This table presents the maximum atomic spin moment and outward shift of the neighbours of 7 point defects in crystals that contain magnesium. The values were computed with LDA using VASP.

<table>
<tr><th>crystal</th><th>crystal structure</th><th>defect</th><th>max. spin moment of an atom (μB)</th><th>mean outward shift of neighbours (Å)</th></tr>
<tr><td>SrMg4Ti</td><td>P-6m2</td><td>Ti-on-Mg antisite (next to 6 Mg), cell of 36 atoms</td><td>0.701</td><td>-0.05</td></tr>
<tr><td>Mg4Se3S</td><td>R3m</td><td>Mg vacancy (site 2 of 4), cell of 31 atoms</td><td>0.335</td><td>0.08</td></tr>
<tr><td>Mg2SiSnN4</td><td>I-4</td><td>Mg vacancy (site 2 of 2), cell of 31 atoms</td><td>0.295</td><td>0.18</td></tr>
<tr><td>Mg2SiGeN4</td><td>P2_1</td><td>Mg vacancy (site 1 of 2), cell of 31 atoms</td><td>0.278</td><td>0.17</td></tr>
<tr><td>MgGeN2</td><td>Pna2_1</td><td>Mg vacancy, cell of 31 atoms</td><td>0.268</td><td>0.17</td></tr>
<tr><td>MgZnF4</td><td>Cmmm</td><td>Mg vacancy, cell of 23 atoms</td><td>0.194</td><td>0.13</td></tr>
<tr><td>MgTiBi2O6</td><td>R3</td><td>Bi vacancy (site 2 of 2), cell of 29 atoms</td><td>0.173</td><td>0.21</td></tr>
</table>

The outward shift of the neighbours is largest for the Bi vacancy in MgTiBi2O6, with 0.21 Å, and smallest for the Ti-on-Mg antisite in SrMg4Ti, with -0.05 Å. A larger outward shift of the neighbours is usually accompanied by a smaller maximum atomic spin moment in this table. Not every pair follows the trend. The Mg vacancy in Mg2SiSnN4, whose outward shift of the neighbours is larger than that of the Mg vacancy in MgZnF4 (0.18 Å versus 0.13 Å), has a maximum atomic spin moment of 0.295 μB, which is larger than the 0.194 μB found for the Mg vacancy in MgZnF4. A mean outward shift of the neighbours of 0.17 Å is found for the 3 entries that contain nitrogen, against 0.09 Å for the rest of the table.